The following table gives Fermi velocity and Drude plasma energy for 10 elemental crystals, as calculated by VASP at the r2SCAN level. Input structures: relaxed with PBE.

```
crystal  structure  mean Fermi velocity (×10⁵ m/s)  Drude plasma energy (eV)
Ir             fcc                           7.916                     10.60
Li             bcc                           9.168                      7.03
Rb             bcc                           8.152                      3.88
Ni             fcc                           3.336                      7.58
Ru             fcc                           6.922                     10.57
Mo             bcc                           8.244                      8.59
In          I4/mmm                          15.273                     10.44
Ag             fcc                          14.541                      9.22
Pd             fcc                           2.850                      7.11
Au             bcc                          14.406                      9.23
```

There is no evident relation between Fermi velocity and Drude plasma energy among these crystals.